For 7 films that contain germanium, the table gives the electron affinity and band gap as calculated with PBE0@PBE in GPAW. The structures were relaxed beforehand with PBE, a different method.

```
crystal         crystal structure             film  electron affinity (eV)  band gap (eV)
RuGeS(100)                 Pmn2_1            7.4 Å                   4.434          0.431
SiGe(110)             zinc blende  9.9 Å, H-capped                   2.824          2.436
SiGe5(100)                   Imm2  4.0 Å, H-capped                   2.439          3.312
CsGeBr3(11-20)                R3m           16.0 Å                   2.904          3.456
GeSnO4(100)               P-42_1m            7.0 Å                   5.833          3.911
GeO2(001)                    Pbcn            4.8 Å                   4.009          5.490
Cs2GeF6(110)                Fm-3m            6.5 Å                   1.226          8.982
```

Of all entries, Cs2GeF6(110) has the largest band gap (8.982 eV) and RuGeS(100) the smallest band gap (0.431 eV). There is no clear link between electron affinity and band gap here.